The band gaps of crystals of four elements

The table below lists the band gaps of 16 crystals of four elements, which I calculated with PBE0@PBE in GPAW. The geometries used here come from an earlier relaxation with PBE, which is a different method. The mean atomic mass is taken from the formula, so it is not a calculated result like the rest of the table.

| crystal | band gap (eV) | mean atomic mass (u) |
|---|---|---|
| Al6Sb2AsP3 (C2) | 2.07 | 47.8 |
| LiPd2AsO4 (P4/nmm) | 2.68 | 44.8 |
| CdHClO (P6_3mc) | 4.61 | 41.2 |
| CaCdAsI (Pmm2) | 2.37 | 88.6 |
| ZnCdW2O8 (P2) | 5.38 | 56.1 |
| Na2YAuCl6 (Fm-3m) | 3.86 | 54.5 |
| ZnCdSeS (I2_12_12_1) | 2.63 | 72.2 |
| KLiPdBr4 (Pmmm) | 2.98 | 67.4 |
| MgZnCdO3 (Cm) | 3.11 | 41.7 |
| AlGaAg2Te4 (I-4) | 1.99 | 102.9 |
| KLaPdO3 (C2/m) | 2.83 | 55.4 |
| KZr2BiO6 (Pmm2) | 5.49 | 52.7 |
| SrCaZr2O6 (I-42m) | 6.36 | 40.6 |
| BeCd2SeS2 (P3m1) | 2.57 | 62.8 |
| TaNbAl2O8 (P2) | 5.92 | 38.0 |
| Al3BiAs2O12 (C2) | 4.24 | 35.1 |

On the whole, crystals with a higher mean atomic mass have a smaller band gap, though the rule is not strict. Compare KLiPdBr4 and Al6Sb2AsP3. The mean atomic mass is 67.4 u for KLiPdBr4 and 47.8 u for Al6Sb2AsP3, the band gap 2.98 eV and 2.07 eV. Here the crystal with the higher mean atomic mass has the larger band gap, contrary to the trend. With 41.2 u and 40.6 u, CdHClO and SrCaZr2O6 are almost equal in mean atomic mass. Their band gap, however, is 4.61 eV and 6.36 eV. Among the 9 crystals that contain oxygen, the band gap averages 4.51 eV. Among the others it averages 2.64 eV. I find the largest band gap for SrCaZr2O6, at 6.36 eV, and the smallest for AlGaAg2Te4, at 1.99 eV.